Calculations with rSCAN in GPAW gave the densities of states near the Fermi level of 6 crystals that contain silicon, which are listed in the table. Structure relaxation had been done earlier with PBE. No calculation was needed for the mean atomic mass, which followed from the formula.

| crystal | structure | DOS within 0.2 eV of the Fermi level (states/eV per atom) | mean atomic mass (u) |
|---|---|---|---|
| Au4Si3Ge3 | P-6m2 | 0.40 | 109.00 |
| NbWSi4 | C2/m | 0.25 | 64.85 |
| Ni6Si2B | P-62m | 0.43 | 46.57 |
| AlSi3 | P-6m2 | 0.36 | 27.81 |
| MgSi3 | P-6m2 | 0.41 | 27.14 |
| SiC | P3m1 | 0.25 | 20.05 |

Across the entries, the mean atomic mass and the density of states near the Fermi level varied without a clear pattern between them.